The table holds calculated density of states near the Fermi level and net spin moment per atom. It covers 14 crystals that contain iron. The method is PBE, and the program is SIESTA. Mean atomic masses were not calculated by the method. They are taken from the formula.

| crystal | structure | DOS within 0.2 eV of the Fermi level (states/eV per atom) | mean atomic mass (u) | net moment per atom (μB) |
|---|---|---|---|---|
| FeNiB | Ima2 | 0.750 | 42 | 0.822 |
| La2CrFeO6 | Fm-3m | 0.468 | 48 | 0.753 |
| TaFePb2O6 | P4/mmm | 0.229 | 75 | 0.437 |
| FeCoNi | P2/m | 0.787 | 58 | 1.670 |
| FeCo2Ni | P3m1 | 0.826 | 58 | 1.616 |
| FePt2 | I4/mmm | 0.673 | 149 | 1.223 |
| Fe4CoNi2Pt | P4mm | 1.109 | 74 | 1.869 |
| FeCoB2 | I-4m2 | 0.467 | 34 | 0.428 |
| FePd | CsCl type | 1.437 | 81 | 1.725 |
| FeSi | P6_3/mmc | 0.969 | 42 | 0.841 |
| MnFe3CoPt3 | P-4m2 | 0.646 | 108 | 1.884 |
| Fe4CoNi2 | R-3m | 1.101 | 57 | 2.007 |
| Zn4FeCu | P6/mmm | 0.481 | 63 | 0.393 |
| Fe5Co3Pt2 | R-3m | 1.172 | 85 | 2.104 |

The densities of states near the Fermi level mostly follow the net spin moments per atom. A crystal with a larger net spin moment per atom usually has a higher density of states near the Fermi level. Compare MnFe3CoPt3 with FeSi. The net spin moment per atom of MnFe3CoPt3, 1.884 μB, is larger than the 0.841 μB of FeSi. The density of states near the Fermi level of MnFe3CoPt3, 0.646 states/eV per atom, is lower than the 0.969 states/eV per atom of FeSi. This goes against the tendency.

Fe4CoNi2 and FePd are a further exception. Fe4CoNi2 has the larger net spin moment per atom, at 2.007 μB against 1.725 μB. Its density of states near the Fermi level is still lower, at 1.101 states/eV per atom against 1.437 states/eV per atom. For the 7 crystals that contain cobalt, the net spin moment per atom averages 1.654 μB. For all others it averages 0.885 μB.